## Calculated lattice parameters a of crystals of space group P3m1 that contain phosphorus

Using UPET, we computed the lattice parameters a of 14 crystals of space group P3m1 that contain phosphorus at the PET-OMAD-S+D3(BJ) level. The results are listed in the table. Unlike the other columns, the mean atomic mass does not result from the calculations and is obtained from the formula alone.

```
crystal    a (Å)  mean atomic mass (u)
Cd2PI       4.30                  95.7
In2AsP      4.18                  83.9
GaInAsP     4.02                  72.6
Ga2InAs2P   4.00                  72.5
Al2InP3     3.92                  43.6
Al2AsP      3.90                  40.0
AlGa3SbP3   3.90                  56.4
Al3AsP2     3.88                  36.3
Ga2AsP      3.87                  61.3
AlGa2P3     3.82                  43.2
GaAlP2      3.81                  39.7
Al2GaP2N    3.60                  33.3
MgGePN      3.52                  35.5
AlGaPN      3.42                  35.4
```

Among the crystals considered, Cd2PI has the largest lattice parameter a (4.30 Å), whereas AlGaPN has the smallest lattice parameter a (3.42 Å). For the majority of entries, a crystal whose lattice parameter a is larger than that of another also has a higher mean atomic mass. For Al2AsP and Ga2AsP the trend is reversed: Al2AsP has the larger lattice parameter a of the two (3.90 Å against 3.87 Å), while its mean atomic mass is lower (40.0 u against 61.3 u). A further exception concerns Al3AsP2 and AlGa2P3: Al3AsP2 has the larger lattice parameter a (3.88 Å against 3.82 Å), yet its mean atomic mass of 36.3 u is lower than the 43.2 u found for AlGa2P3. The lattice parameter a of Al3AsP2 (3.88 Å) is close to that of Ga2AsP (3.87 Å), while the mean atomic mass of Al3AsP2 (36.3 u) departs clearly from that of Ga2AsP (61.3 u). The steps down the group in the series Al2AsP 3.90 Å, Ga2AsP 3.87 Å, In2AsP 4.18 Å do not produce a uniform change in the lattice parameter a. The 3 crystals that contain nitrogen have a mean lattice parameter a of 3.51 Å, compared with 3.96 Å for the remaining crystals.